**Computed density of states near the Fermi level and defect formation energy of selected point defects in crystals that contain magnesium**

The table below lists the density of states near the Fermi level and defect formation energy of 10 point defects in crystals that contain magnesium. All values were calculated with LDA in VASP.

```
crystal	crystal structure	defect	DOS within 0.4 eV of the Fermi level (states/eV per atom)	defect formation energy (eV)
MgB2	P6/mmm	O interstitial, cell of 25 atoms	0.186	-2.3
LiMg2Ga	Heusler	Li vacancy, cell of 31 atoms	0.210	0.1
MgGePb2N4	I-4	Ge vacancy, cell of 31 atoms	0.225	5.3
Li4Mg3Cd	R-3m	Mg vacancy (8-fold site), cell of 31 atoms	0.358	0.7
Mg17Al6Tl6	C2	Tl vacancy (next to 1 Al, 9 Mg and 2 Tl), cell of 28 atoms	0.374	0.4
MgAl2	P-3m1	Mg vacancy, cell of 26 atoms	0.387	0.9
Mg2Sn	P-62m	Mg vacancy (next to 8 Mg and 4 Sn), cell of 35 atoms	0.422	0.3
MgSc4Al2Cd	R-3m	Al-on-Cd antisite, cell of 32 atoms	0.668	-0.3
Mg3Hf3Tl2	Amm2	Tl vacancy (site 1 of 2), cell of 31 atoms	0.696	2.6
SrMg4Ti	P-6m2	Mg-on-Ti antisite, cell of 36 atoms	0.942	-0.9
```

We see no clear trend connecting the defect formation energy to the density of states near the Fermi level here. Looking at the density of states near the Fermi level column, the largest value is 0.942 states/eV per atom for the Mg-on-Ti antisite in SrMg4Ti and the smallest is 0.186 states/eV per atom for the O interstitial in MgB2.

For the defects, two points apply: they are neutral, and their energies are for atoms exchanged with the pure elements.